The following table presents calculated values of the formation energy, bulk modulus and elastic constant C33 for 11 crystals that contain antimony. The calculations were performed in UPET with PET-MAD-S 1.6.

| crystal | formation energy (eV/atom) | bulk modulus (GPa) | C33 (GPa) |
|---|---|---|---|
| BaPd2SbP (P4mm) | -0.825 | 54.89 | 61.1 |
| B4SbAs2P (R3m) | -0.020 | 133.51 | 330.0 |
| La2CuPdSb4 (P-4m2) | -0.902 | 63.78 | 86.1 |
| Al8SbAs3P4 (R3m) | -0.590 | 69.10 | 141.1 |
| GaBSbN (P3m1) | 0.043 | 99.32 | 231.0 |
| Al3Ga3Sb5As (P3m1) | -0.272 | 53.60 | 116.7 |
| CaCd2SbP (P3m1) | -0.619 | 50.49 | 82.0 |
| Mo2SbP (P-6m2) | -0.220 | 168.29 | 381.6 |
| Ge3Sb4 (P6_3/m) | 0.314 | 28.68 | 49.4 |
| Ba2SbI (P4/mmm) | -1.677 | 28.22 | 88.9 |
| K2Mg2SbP (P4mm) | -0.768 | 27.70 | 43.5 |

A tendency can be observed for the bulk modulus to be higher in crystals whose elastic constant C33 is higher, though not without exceptions. Compared with BaPd2SbP, Ba2SbI has the higher elastic constant C33 (88.9 GPa against 61.1 GPa) and nevertheless the lower bulk modulus (28.22 GPa against 54.89 GPa), contrary to the tendency. The same irregularity appears for Al3Ga3Sb5As relative to La2CuPdSb4. Here Al3Ga3Sb5As has the higher elastic constant C33 of the two, with 116.7 GPa against 86.1 GPa, and yet its bulk modulus is lower, amounting to 53.60 GPa as against 63.78 GPa for La2CuPdSb4. Of the crystals in the table, Mo2SbP has the highest elastic constant C33 (381.6 GPa) and K2Mg2SbP the lowest (43.5 GPa). The present calculations say nothing about whether each crystal can be synthesised, and certain of them exist only on paper.